Defect formation energy and maximum atomic spin moment in point defects in crystals that contain calcium from calculations

This table lists the defect formation energy and maximum atomic spin moment of 12 point defects in crystals that contain calcium. The values were calculated with PBEsol in Quantum ESPRESSO.

| crystal | crystal structure | defect | defect formation energy (eV) | max. spin moment of an atom (μB) |
|---|---|---|---|---|
| CaH2CClO3 | C2/m | Li interstitial, cell of 33 atoms | -0.36 | 0.09 |
| CaF2 | fluorite | Ca vacancy, cell of 23 atoms | 2.09 | 0.18 |
| Ca2IN | R-3m | I vacancy, cell of 27 atoms | 3.22 | 0.02 |
| Ca2BrN | R-3m | Ca vacancy, +2.25% biaxial strain in the (0001) plane, cell of 27 atoms | 5.18 | 0.47 |
| CaCo2As2 | I4/mmm | As vacancy, cell of 24 atoms | 3.08 | 0.49 |
| CaMn2Te3 | P-3m1 | Te vacancy (next to 3 Ca and 3 Mn), cell of 23 atoms | 2.87 | 4.26 |
| Ca6HfO8 | Fm-3m | Ca vacancy, cell of 29 atoms | 8.86 | 0.26 |
| CaMn2Sb2 | P-3m1 | Ca-on-Sb antisite, −2.4% biaxial strain in the (0001) plane, cell of 30 atoms | 3.60 | 3.55 |
| Ca3SiO5 | R3m | Ca vacancy (site 1 of 3), cell of 26 atoms | 8.00 | 0.41 |
| CaMgO4 | P2_1/c | Ca vacancy, cell of 23 atoms | 7.86 | 0.17 |
| CaFe2AsP | I4mm | P vacancy, cell of 24 atoms | 4.56 | 1.66 |
| CaHfO2F2 | R3m | Ca vacancy, cell of 23 atoms | 10.49 | 0.33 |

The maximum atomic spin moment does not show a clear connection to the defect formation energy here. Of the crystals in the table, 5 contain oxygen. Their mean defect formation energy is 6.97 eV. The mean defect formation energy of all others is 3.51 eV. The defects are neutral. Their energies are for atoms exchanged with the pure elements.